### Comparing volume per atom, maximum zone-centre phonon frequency without LO shift and longitudinal speed of sound across crystals of two elements

For 18 crystals of two elements, the volume per atom, maximum zone-centre phonon frequency without LO shift and longitudinal speed of sound were calculated with LDA. The calculations were done in VASP 6.6.1. The table shows the results.

\begin{tabular}{lrrr}
\hline
crystal & volume per atom (Å³) & max. phonon at Γ, no LO shift (cm⁻¹) & longitudinal speed of sound (km/s) \\
\hline
SrHg (CsCl type) & 28.77 & 95.72 & 2.793 \\
YSn3 (Cu3Au type) & 24.38 & 156.22 & 3.647 \\
PdSn2 (fluorite) & 21.80 & 144.68 & 3.911 \\
PtAs2 (C2/c) & 19.24 & 294.71 & 4.304 \\
CdS (zinc blende) & 24.05 & 245.95 & 4.311 \\
InP (zinc blende) & 24.81 & 303.04 & 4.885 \\
CaCl2 (fluorite) & 23.18 & 205.78 & 5.253 \\
SrS (rock salt) & 25.86 & 194.30 & 5.295 \\
ZnS (zinc blende) & 18.68 & 290.31 & 5.610 \\
ZnO (P4\_2/mnm) & 11.97 & 596.93 & 5.831 \\
TiMo2 (CdI2 type) & 15.00 & 259.29 & 6.102 \\
WO3 (P4/nmm) & 13.68 & 1055.06 & 7.068 \\
RuSi (CsCl type) & 12.18 & 237.80 & 7.142 \\
ScP (rock salt) & 17.66 & 331.89 & 7.523 \\
WO3 (ReO3 type) & 13.62 & 602.85 & 7.858 \\
MgO (zinc blende) & 11.58 & 522.25 & 8.217 \\
Be5Co (F-43m) & 7.67 & 1010.28 & 9.797 \\
SiC (P6\_3mc) & 10.22 & 918.04 & 12.177 \\
\hline
\end{tabular}

The table spans values of the longitudinal speed of sound from 2.793 km/s to 12.177 km/s. The top value is found for SiC. The bottom value is found for SrHg. Crystals with a higher longitudinal speed of sound tend to have a smaller volume per atom. This is a general trend and not a strict rule. One exception can be seen when SrS is compared with PdSn2. SrS has the higher longitudinal speed of sound, 5.295 km/s against 3.911 km/s. But its volume per atom is larger, 25.86 Å³ against 21.80 Å³. The tendency also fails for ScP and ZnO. ScP has a longitudinal speed of sound of 7.523 km/s, while ZnO has 5.831 km/s. So ScP has the higher longitudinal speed of sound. Its volume per atom is larger, though, with 17.66 Å³ against 11.97 Å³ for ZnO.